Crystals that contain strontium: Grüneisen parameter, shear modulus and band gap

The table lists the Grüneisen parameter, shear modulus and band gap of 10 crystals that contain strontium, all calculated with PBEsol in VASP.

| crystal | structure | Grüneisen parameter at 300 K | shear modulus (GPa) | band gap (eV) |
|---|---|---|---|---|
| SrSi2 | P4_332 | 1.294 | 31.88 | 0.000 |
| Ba3Sr | Fm-3m | 0.789 | 6.16 | 0.000 |
| SrCd3O4 | Pm-3m | 2.330 | 56.27 | 0.000 |
| Sr3PbO | Pm-3m | 1.530 | 37.70 | 0.000 |
| Sr4Te3Se | Pm-3m | 1.568 | 23.15 | 1.641 |
| BaSrCd4As4 | C2/m | 1.445 | 29.10 | 0.197 |
| SrLa | P4/mmm | 0.653 | 8.95 | 0.000 |
| SrLaCu4Si4 | Cmmm | 1.666 | 66.09 | 0.000 |
| SrCaPd4P4 | Cmmm | 2.307 | 54.86 | 0.000 |
| Sr3Ga3SiGe2H3 | R3 | 1.208 | 43.40 | 0.333 |

The shear modulus is highest for SrLaCu4Si4 and lowest for Ba3Sr: 66.09 GPa against 6.16 GPa. The Grüneisen parameter and the shear modulus mostly go up together in this table. Compare Sr4Te3Se and Sr3Ga3SiGe2H3. The Grüneisen parameter of Sr4Te3Se is larger, 1.568 against 1.208, but its shear modulus is lower: 23.15 GPa against 43.40 GPa.